**Crystals of space group Fd-3m: elastic constant C12, elastic constant C11 and formation energy**

Using PBEsol in VASP 6.6.1, we calculated the elastic constant C12, elastic constant C11 and formation energy of 11 crystals of space group Fd-3m, and the results are listed below.

```json
[
  {"crystal": "AlCd", "C12 (GPa)": 66.32, "C11 (GPa)": 55, "formation energy (eV/atom)": 0.2045},
  {"crystal": "ZrS2", "C12 (GPa)": 28.53, "C11 (GPa)": 68, "formation energy (eV/atom)": -1.5736},
  {"crystal": "LiGa", "C12 (GPa)": 37.27, "C11 (GPa)": 69, "formation energy (eV/atom)": -0.3441},
  {"crystal": "LiAl", "C12 (GPa)": 38.58, "C11 (GPa)": 73, "formation energy (eV/atom)": -0.1750},
  {"crystal": "HfS2", "C12 (GPa)": 31.19, "C11 (GPa)": 76, "formation energy (eV/atom)": -1.5994},
  {"crystal": "CsAlO2", "C12 (GPa)": 83.52, "C11 (GPa)": 128, "formation energy (eV/atom)": -2.6108},
  {"crystal": "Pt3S4", "C12 (GPa)": 110.49, "C11 (GPa)": 221, "formation energy (eV/atom)": -0.3731},
  {"crystal": "Sn3N4", "C12 (GPa)": 133.21, "C11 (GPa)": 264, "formation energy (eV/atom)": 0.0359},
  {"crystal": "Zr3N4", "C12 (GPa)": 175.92, "C11 (GPa)": 298, "formation energy (eV/atom)": -1.6604},
  {"crystal": "Ni3N4", "C12 (GPa)": 233.04, "C11 (GPa)": 341, "formation energy (eV/atom)": 0.4743},
  {"crystal": "Si3N4", "C12 (GPa)": 194.35, "C11 (GPa)": 537, "formation energy (eV/atom)": -1.1835}
]
```

Knowing the elastic constant C12 of a crystal in this set tells you little about its formation energy. At the top end of the formation energy range sits Ni3N4 with 0.4743 eV/atom, and at the bottom end sits CsAlO2 with -2.6108 eV/atom.